Table of band gap and density for crystals of space group I-42m

This table gives the band gap and density of 14 crystals of space group I-42m, as obtained from PBE calculations carried out in GPAW.

```
crystal    band gap (eV)  density (g/cm³)
Au3AsSe4             0.0              7.6
CaRu2PbO6            0.0              7.5
GaHgSe2              0.2              6.9
SiSn7                0.0              6.7
Ge7Pb                0.0              5.7
Ag3AsSe4             0.0              5.5
ZnGa2Te4             0.5              5.4
Cu3AsSe4             0.0              5.4
Ge7Sn                0.0              5.1
K2TiHgTe4            1.1              5.0
Ba4HCl4F3            4.3              4.3
AlGaAg2S4            0.9              4.2
Ba4H3Cl4F            3.8              4.1
Si7Ge                0.5              2.7
```

- At the two ends of the range in density are Au3AsSe4, with 7.6 g/cm³, and Si7Ge, with 2.7 g/cm³.
- In most cases, a higher density goes together with a smaller band gap.
- A comparison of GaHgSe2 with Cu3AsSe4 runs against this tendency: GaHgSe2 has a higher density (6.9 g/cm³ against 5.4 g/cm³), and yet its band gap, 0.2 eV, is larger than the 0.0 eV of Cu3AsSe4.
- The density increases at each step of the series Cu3AsSe4 5.4 g/cm³, Ag3AsSe4 5.5 g/cm³, Au3AsSe4 7.6 g/cm³, in which one element moves down its group while the rest stays the same.
- Averaged over the 4 crystals that contain selenium, the density is 6.3 g/cm³. For the others, the mean is 5.1 g/cm³.